**Table of maximum gap near the Fermi level and maximum atomic spin moment for hafnium-doped crystals**

Below are 6 hafnium-doped crystals with their maximum gap near the Fermi level and maximum atomic spin moment. Each value was calculated in CP2K 2026.2 with PBEsol. The crystal structures were relaxed with r2SCAN before these calculations.

\begin{tabular}{lrrrr}
\hline
crystal & crystal structure & defect & max. gap near the Fermi level (eV) & max. spin moment of an atom (μB) \\
\hline
VMnCuO4 & Cmcm & Hf-doped, cell of 28 atoms & 0.6 & 4.6 \\
NaScSe2O6 & Pnma & Hf-doped, cell of 40 atoms & 2.8 & 0.5 \\
YAsO4 & I4\_1/a & Hf-doped, cell of 24 atoms & 1.7 & 0.5 \\
LuYTa2O8 & C2 & Hf-doped, cell of 24 atoms & 4.0 & 0.2 \\
LaNbO4 & I4\_1/a & Hf-doped, cell of 48 atoms & 4.0 & 0.1 \\
Li2TaSbO6 & R3 & Hf-doped, cell of 40 atoms & 3.0 & 0.1 \\
\hline
\end{tabular}

The table shows a trend. Where the maximum atomic spin moment is larger, the maximum gap near the Fermi level is mostly smaller. The trend does not hold for Hf-doped LuYTa2O8 and Hf-doped Li2TaSbO6. Maximum atomic spin moment: 0.2 μB for Hf-doped LuYTa2O8, 0.1 μB for Hf-doped Li2TaSbO6. Maximum gap near the Fermi level: 4.0 eV for Hf-doped LuYTa2O8, 3.0 eV for Hf-doped Li2TaSbO6. So Hf-doped LuYTa2O8 has the larger maximum atomic spin moment, but its maximum gap near the Fermi level is larger.